Listed: 10 crystals that contain tellurium, with their band gaps from LDA calculations in Elk 10.4.9. Before these calculations, the structures had been relaxed with PBEsol. Unlike the other columns, the mean atomic mass is not a result of the calculations but of the formula.

```
crystal       structure  mean atomic mass (u)  band gap (eV)
BeTe           wurtzite                  68.3           2.15
Zn4Te2SeS         P-42m                  78.5           0.80
LiAgTe     half-Heusler                  80.8           0.22
MnTe              I-4m2                  91.3           0.84
ZnCdTeSe           Pmm2                  96.1           0.39
Sn4TeSe2S          Pmm2                  99.1           0.00
PdTe          NiAs type                 117.0           0.00
SrSnTe3        P6_3/mmc                 117.8           0.00
HgCdTe2            P3m1                 142.1           0.00
HgTe             P3_221                 164.1           0.27
```

The band gap tends to be smaller where the mean atomic mass is higher. Counterexample: HgTe and Sn4TeSe2S. Mean atomic mass: 164.1 u and 99.1 u. Band gap: 0.27 eV and 0.00 eV. So HgTe has the higher mean atomic mass and yet the larger band gap.